### Calculated electron affinity, ionisation energy, surface energy and mean nearest-neighbour distance of films with (010) faces that contain phosphorus

Below are 16 films with (010) faces that contain phosphorus, each with its electron affinity, ionisation energy, surface energy and mean nearest-neighbour distance as calculated with PBEsol in VASP.

```
crystal	crystal structure	film	electron affinity (eV)	ionisation energy (eV)	surface energy (J/m²)	mean nearest-neighbour distance (Å)
OsP2(010)	Pnnm	5.9 Å	5.00	5.12	2.085	2.24
WSbP(010)	Cmc2_1	6.0 Å	4.67	4.80	1.165	2.48
Al3AsP2(010)	Imm2	5.9 Å	5.23	5.36	1.029	2.36
Al4AsP3(010)	Cm	5.9 Å	5.23	5.53	0.993	2.36
Ga3AsP2(010)	Imm2	11.7 Å	4.29	5.11	0.874	2.36
GaIn2AsP2(010)	Imm2	6.1 Å	4.51	4.90	0.761	2.45
Ga3SbAsP(010)	Cm	6.1 Å	4.88	4.97	0.695	2.41
Al2In3As3P2(010)	Cm	8.3 Å	4.07	5.29	0.679	2.44
In3SbP2(010)	Imm2	12.9 Å	4.13	4.60	0.672	2.58
AlGa2In2P5(010)	Imm2	4.0 Å	3.80	5.41	0.652	2.34
AlGa2InP4(010)	Cm	3.9 Å	3.84	5.79	0.634	2.31
GaIn4As4P(010)	Imm2	6.3 Å	4.72	4.85	0.632	2.56
Al2InAs2P(010)	Cm	4.1 Å	3.74	5.58	0.627	2.38
Al2In2As3P(010)	Cm	4.1 Å	3.73	5.45	0.576	2.41
In3As2P(010)	Imm2	12.8 Å	4.22	4.94	0.546	2.57
In6Sb2AsP3(010)	Cm	13.0 Å	4.17	4.81	0.460	2.59
```

Where the ionisation energy is higher, the mean nearest-neighbour distance is mostly smaller. Counter to this tendency, the mean nearest-neighbour distance of Al2InAs2P(010) (2.38 Å) is larger than that of OsP2(010) (2.24 Å), even though the ionisation energy of Al2InAs2P(010) is higher (5.58 eV vs 5.12 eV). The mean nearest-neighbour distance ranges from 2.24 Å for OsP2(010) to 2.59 Å for In6Sb2AsP3(010).